Computed elastic constant C44 and Young's modulus across crystals of space group P4/mmm that contain oxygen

Using MACE with MACE-MPA-0, the elastic constant C44 and Young's modulus were calculated for 13 crystals of space group P4/mmm that contain oxygen, and the table below gives the values. The mean atomic mass follows from the chemical formula alone and is not a result of the calculations.

```
crystal	C44 (GPa)	mean atomic mass (u)	Young's modulus (GPa)
YBi2ClO4	10	75.79	71.2
BaCaMg2O4	10	36.25	96.5
Ca2AlAuO4	26	46.01	126.2
NaLiIn2O2	26	48.59	96.7
ScAlIn2O6	33	39.76	138.9
CaCuO2	41	33.91	174.3
Ba2YNbO6	50	55.25	166.2
BaSr2Nb3O9	54	49.02	192.4
CaAl2PbO6	67	39.72	158.4
Ba4Zr3SnO12	77	56.68	210.6
Ba3ZrSn2O9	79	58.98	205.9
FeNiO2	80	36.63	186.9
La3Ti2AlO9	86	45.56	239.6
```

Where the Young's modulus is higher, the elastic constant C44 is mostly higher too. An exception to the tendency is found in CaCuO2 and CaAl2PbO6, where the Young's modulus is higher for CaCuO2 (174.3 GPa versus 158.4 GPa) while the elastic constant C44 of CaCuO2 is lower (41 GPa versus 67 GPa). Likewise, Ba4Zr3SnO12 has a higher Young's modulus than FeNiO2 (210.6 GPa versus 186.9 GPa), while its elastic constant C44 is lower, with 77 GPa for Ba4Zr3SnO12 against 80 GPa for FeNiO2.